Table of elastic constant C33, elastic constant C44 and longitudinal speed of sound for crystals that contain calcium

Below are rigid-ion Morse values of elastic constant C33, elastic constant C44 and longitudinal speed of sound for 14 crystals that contain calcium, all calculated with LAMMPS 22 Jul 2025.

```
crystal      structure  C33 (GPa)  C44 (GPa)  longitudinal speed of sound (km/s)
BaCaZr2O6       P4/mmm        401      65.71                                7.71
CaZn3O4           R-3m        310      96.55                                6.73
SrCaO2            R-3m        147      70.92                                6.14
Ba4CaO5           I4/m        144      19.68                                4.30
CaTiAl2O6       P4/mmm        330      54.90                                8.34
SrCaTi2O6       P4/mmm        269     122.05                                8.22
Ca3MgO4         P4/mmm        277      52.07                                8.05
SrCaZr2O6       P4/mmm        415      65.51                                8.15
Ba4CaSn5O15     P4/mmm        274      90.31                                6.35
Ca2MgO3          P-3m1        223      86.53                                7.90
BaCaSn2O6       P4/mmm        286      82.63                                6.62
CaZr2ZnO6       P4/mmm        429      58.86                                8.27
Sr2CaO3          P-3m1        135      65.93                                5.74
Ba2CaSn3O9      P4/mmm        279      86.46                                6.46
```

The highest longitudinal speed of sound in the table belongs to CaTiAl2O6 (8.34 km/s), the lowest longitudinal speed of sound to Ba4CaO5 (4.30 km/s). Across the table, a higher longitudinal speed of sound and a higher elastic constant C33 generally occur together. Exceptions exist. One is SrCaTi2O6, whose longitudinal speed of sound of 8.22 km/s is higher than the 6.73 km/s of CaZn3O4, while its elastic constant C33 of 269 GPa is lower than the 310 GPa of CaZn3O4.